# Computed electron affinity and minimum direct gap of films that contain selenium

PBE calculations in GPAW 26.7.0 gave the electron affinity and minimum direct gap listed here for 8 films that contain selenium. The structures used here came from an earlier relaxation with PBEsol.

\begin{tabular}{lrrrr}
\hline
crystal & crystal structure & film & electron affinity (eV) & minimum direct gap (eV) \\
\hline
Ru2Te3Se(010) & – & 13 Å, Se at the surface & 4.58 & 0.496 \\
ZnCdSe2(11-20) & R3m & 8.3 Å & 4.07 & 1.634 \\
SnPbTeSe(11-20) & R3m & 6.6 Å & 4.00 & 0.582 \\
GeSnSeS(110) & Pmc2\_1 & 14.6 Å & 3.91 & 1.002 \\
Sn2PbTe2Se(11-20) & P3m1 & 8.8 Å & 3.68 & 0.796 \\
Zn2SeS(11-20) & R3m & 7.8 Å & 3.59 & 2.283 \\
Zn5SeS4(010) & Cm & 7.7 Å & 3.55 & 2.451 \\
Mg2Zn2Se3O(11-20) & – & 8 Å, O at the surface & 3.44 & 2.257 \\
\hline
\end{tabular}

In most pairs of crystals, the one with the larger electron affinity had the smaller minimum direct gap. Against this tendency, ZnCdSe2(11-20) had a larger electron affinity than Sn2PbTe2Se(11-20) (4.07 eV and 3.68 eV) but a larger minimum direct gap (1.634 eV and 0.796 eV). At the top of the range in minimum direct gap stood Zn5SeS4(010) with 2.451 eV, and at the bottom Ru2Te3Se(010) with 0.496 eV. The 4 crystals that contain zinc had a mean minimum direct gap of 2.156 eV, the others one of 0.719 eV.